For 8 films with (001) faces we calculated electron affinity and ionisation energy with PBE, using SIESTA, and collected the results in the table. Before these calculations, the structures were relaxed with PBEsol.

```
crystal       crystal structure    film  electron affinity (eV)  ionisation energy (eV)
Na3AlP2(001)               Ibam   9.0 Å                   2.550                   3.638
Na4SnS4(001)            P-42_1c  10.4 Å                   3.427                   5.637
WPbO4(001)               I4_1/a   6.0 Å                   3.276                   5.908
ScN(001)              rock salt   9.0 Å                   3.180                   3.197
MgTa2O6(001)           P4_2/mnm  18.4 Å                   4.603                   7.299
SrCaSi(001)                Pnma   9.0 Å                   0.957                   1.563
BiSb(001)                  P2/c   6.4 Å                   3.556                   3.685
SiO2(001)                rutile   5.4 Å                   3.709                   7.951
```

The largest electron affinity in the table belongs to MgTa2O6(001), at 4.603 eV. At the other end is SrCaSi(001), with 0.957 eV. Crystals with a higher ionisation energy mostly have a larger electron affinity as well. WPbO4(001) and BiSb(001) go against this. The ionisation energy is 5.908 eV for WPbO4(001) and 3.685 eV for BiSb(001), while the electron affinity is 3.276 eV for WPbO4(001) and 3.556 eV for BiSb(001), so WPbO4(001) has the smaller electron affinity despite its higher ionisation energy. Of the crystals in the table, 3 contain oxygen. Their mean electron affinity is 3.863 eV, and that of the others is 2.734 eV.